Calculated volume per atom, band gap, density of states near the Fermi level and formation energy for 11 crystals that contain fluorine are given in the table. The calculations used PBEsol as implemented in VASP. Some of the crystals considered exist only on paper, and calculations of this type do not indicate which of them can be made.

\begin{tabular}{lrrrr}
\hline
crystal & volume per atom (Å³) & band gap (eV) & DOS within 0.2 eV of the Fermi level (states/eV per atom) & formation energy (eV/atom) \\
\hline
ScHg2Se3F (P-6m2) & 19.77 & 0.00 & 0.13 & -1.06 \\
CrGaF5 (Immm) & 12.83 & 0.00 & 0.18 & -2.38 \\
Na2MnAgF6 (Fm-3m) & 14.80 & 0.00 & 0.18 & -2.15 \\
Na2AgPdF6 (Fm-3m) & 15.28 & 0.00 & 0.36 & -1.71 \\
WMoN3F3 (Cm) & 15.37 & 0.00 & 0.39 & -1.07 \\
LiAg2F6 (P321) & 13.23 & 0.00 & 0.45 & -1.47 \\
Rb2LiMnF6 (Fm-3m) & 13.60 & 0.00 & 0.45 & -2.73 \\
Cs2NaMnF6 (Fm-3m) & 16.29 & 0.00 & 0.49 & -2.71 \\
NbAsF (Cmmm) & 16.87 & 0.00 & 0.58 & -1.11 \\
Sn2INF4 (Pmmm) & 22.70 & 0.00 & 0.64 & -1.02 \\
MgPdF4 (Cmmm) & 12.32 & 0.00 & 0.79 & -2.20 \\
\hline
\end{tabular}

MgPdF4 shows the smallest volume per atom (12.32 Å³), and Sn2INF4 the largest (22.70 Å³). As a rule, though not without exceptions, a higher formation energy goes together with a larger volume per atom in this table.

One departure from the trend: LiAg2F6 has a higher formation energy than Cs2NaMnF6 (-1.47 eV/atom versus -2.71 eV/atom), while its volume per atom is smaller (13.23 Å³ versus 16.29 Å³). Although the formation energy is almost identical for ScHg2Se3F (-1.06 eV/atom) and WMoN3F3 (-1.07 eV/atom), the volume per atom differs markedly: 19.77 Å³ against 15.37 Å³.